Selected crystals of space group Pm-3m and their calculated minimum optical phonon frequency and minimum direct gap

Listed below are 18 crystals of space group Pm-3m together with their minimum optical phonon frequency and minimum direct gap. These quantities were computed with PBEsol, and the calculations were run in VASP 6.6.1.

| crystal | min. optical phonon at Γ (cm⁻¹) | minimum direct gap (eV) |
|---|---|---|
| Ba3GeTe4 | −132.62 | 1.033 |
| Sr3NCl3 | −119.52 | 1.103 |
| Ca3SbAs | −61.76 | 0.418 |
| Sr4Te3S | 27.51 | 1.671 |
| Sr3SbCl3 | 44.40 | 1.504 |
| Rb3TeF | 47.83 | 2.155 |
| K3BrO | 50.36 | 0.901 |
| SrCd3F8 | 50.61 | 3.454 |
| Mg4TeSe3 | 51.52 | 1.202 |
| Sr3AsCl3 | 59.58 | 1.482 |
| K3IO | 67.53 | 1.084 |
| Sr4SeS3 | 75.09 | 2.205 |
| Na3AuO | 81.73 | 0.987 |
| Mg3PCl3 | 87.49 | 2.319 |
| SrCa3F8 | 117.88 | 6.987 |
| Li3BrO | 164.26 | 4.304 |
| Mg3H3N | 186.93 | 3.505 |
| Mg3NF3 | 191.80 | 3.713 |

Among the crystals in the table, SrCa3F8 has the largest minimum direct gap, at 6.987 eV, and Ca3SbAs has the smallest minimum direct gap, at 0.418 eV. As a rule, though with some deviations, the crystals whose minimum direct gap is larger are also those whose minimum optical phonon frequency is higher. One deviation concerns Sr4Te3S and Na3AuO. The minimum direct gap is larger for Sr4Te3S, at 1.671 eV against 0.987 eV, but the minimum optical phonon frequency of Sr4Te3S, 27.51 cm⁻¹, is lower than that of Na3AuO, 81.73 cm⁻¹. The 4 crystals that contain fluorine have a mean minimum direct gap of 4.077 eV, while the remaining crystals have a mean of 1.694 eV. With minimum direct gaps of 1.103 eV and 1.084 eV, Sr3NCl3 and K3IO are nearly alike in this respect. Their minimum optical phonon frequencies, however, are −119.52 cm⁻¹ and 67.53 cm⁻¹ respectively. The phonon frequencies are tabulated with imaginary values shown as negative. An imaginary frequency signifies that this form of the structure is not stable.